### Calculated transverse speed of sound and volume per atom of crystals that contain germanium

The table below lists the transverse speed of sound and volume per atom of 9 crystals that contain germanium, calculated with SevenNet-l3i5+D3(BJ) in SevenNet.

| crystal | transverse speed of sound (km/s) | volume per atom (Å³) |
|---|---|---|
| Si2GePbO8 (C2) | 2.070 | 14.9 |
| HfGeO4 (P2/c) | 2.712 | 12.2 |
| GeSn3Bi4O14 (R-3m) | 2.844 | 13.4 |
| GeCO4 (F-43m) | 2.853 | 15.2 |
| MgCdGe2O6 (R3) | 3.447 | 10.7 |
| Sc4GeO8 (C2/m) | 3.551 | 12.1 |
| NbInSiGeO8 (I-4m2) | 3.711 | 11.3 |
| Mg4SiGe3N8 (P1) | 4.574 | 11.5 |
| Mg2SiGeN4 (Pc) | 4.886 | 11.2 |

The highest transverse speed of sound in the table belongs to Mg2SiGeN4, at 4.886 km/s, while the lowest is that of Si2GePbO8, at 2.070 km/s. In most cases, a higher transverse speed of sound is accompanied by a smaller volume per atom.

Mg4SiGe3N8 departs from this tendency: its transverse speed of sound is higher than that of MgCdGe2O6 (4.574 km/s against 3.447 km/s), yet its volume per atom is larger (11.5 Å³ against 10.7 Å³). The same irregularity appears for GeCO4 relative to HfGeO4. Here GeCO4 has the higher transverse speed of sound of the two, with 2.853 km/s against 2.712 km/s, and yet its volume per atom is larger, amounting to 15.2 Å³ as against 12.2 Å³ for HfGeO4. Among the 3 crystals that contain magnesium, the transverse speed of sound averages 4.302 km/s, whereas the remaining crystals average 2.957 km/s. These results do not indicate whether all of the crystals can be made. Some of them remain purely theoretical.